### Computed values for crystals of space group P3m1: transverse speed of sound and elastic constant C33

This table gives 13 crystals of space group P3m1 and their transverse speed of sound and elastic constant C33. All values come from MACE-MPA-0+D3(BJ) calculations run in MACE.

```
crystal     transverse speed of sound (km/s)  C33 (GPa)
GaAlP2                                  3.64        193
GaAlN2                                  4.75        371
Mg2Zn3HgS6                              2.31        117
Ga5InAs6                                2.40        148
Al6SbAs5                                2.92        146
GaAlAs2                                 2.74        163
CdHgSeS                                 1.31         81
ZnCd2Te2S                               1.37         83
In6SbAs5                                1.83         92
GaAlSb2                                 2.30        110
BiPTe2                                  1.40         53
Mg2ZnTe2S                               1.70         84
Al3AsP2                                 3.73        175
```

The table shows a tendency. The higher the transverse speed of sound, the higher the elastic constant C33, in most cases. The tendency does not hold for Al6SbAs5 and Ga5InAs6. The transverse speed of sound of Al6SbAs5 is higher: 2.92 km/s against 2.40 km/s. But its elastic constant C33 is lower: 146 GPa against 148 GPa. Among these crystals, the transverse speed of sound is highest for GaAlN2 and lowest for CdHgSeS. The values are 4.75 km/s and 1.31 km/s. Averaged over the 6 crystals that contain aluminium, the transverse speed of sound is 3.35 km/s. Averaged over the others, it is 1.76 km/s.